# A table of density, longitudinal speed of sound and bulk modulus for crystals of three elements

The table below gives the density, longitudinal speed of sound and bulk modulus for 13 crystals of three elements. All numbers come from MACE-MPA-0 calculations run in MACE.

```
crystal   structure  density (g/cm³)  longitudinal speed of sound (km/s)  bulk modulus (GPa)
Mg3AsP         Cmme              2.6                                 5.9               53.00
Ba2SrSi6       C2/m              3.9                                 4.9               55.00
Rb2PtH6       Fm-3m              4.0                                 2.9               24.22
Al5CoNi          Cm              4.3                                 6.0              113.82
MgZn6O7        Imm2              5.1                                 6.0              127.75
Zr2HfS6       P-3m1              5.5                                 5.4               84.46
BaCuO2         Pmma              5.9                                 4.6               83.38
La2MgPb    P6_3/mmc              6.7                                 2.8               37.74
In3Cu4Sn       Pmm2              8.1                                 3.3               65.68
Co3Ni2Ru       P3m1              9.5                                 6.0              205.08
HfNbN2       P4/mmm             11.0                                 6.2              293.61
Fe2Ni2Pt         Cm             11.3                                 5.0              186.55
Fe2CoPt        P2/m             11.7                                 4.8              190.17
```

Crystals with a higher longitudinal speed of sound tend to have a higher bulk modulus as well. This is a general trend and not a strict rule. One exception can be seen when Mg3AsP is compared with Fe2CoPt. Mg3AsP has the higher longitudinal speed of sound, 5.9 km/s against 4.8 km/s. But its bulk modulus is lower, 53.00 GPa against 190.17 GPa. Another case is Ba2SrSi6 compared with BaCuO2. Here Ba2SrSi6 has 4.9 km/s for the longitudinal speed of sound and BaCuO2 has 4.6 km/s. For the bulk modulus, the value of Ba2SrSi6 is 55.00 GPa and that of BaCuO2 is 83.38 GPa. This means that Ba2SrSi6 has the higher longitudinal speed of sound but a lower bulk modulus. Among these crystals, the longitudinal speed of sound is highest for HfNbN2, with 6.2 km/s. It is lowest for La2MgPb, with 2.8 km/s. The longitudinal speed of sound of Mg3AsP (5.9 km/s) is almost equal to that of Co3Ni2Ru (6.0 km/s). Yet the bulk modulus differs clearly, with 53.00 GPa for Mg3AsP and 205.08 GPa for Co3Ni2Ru.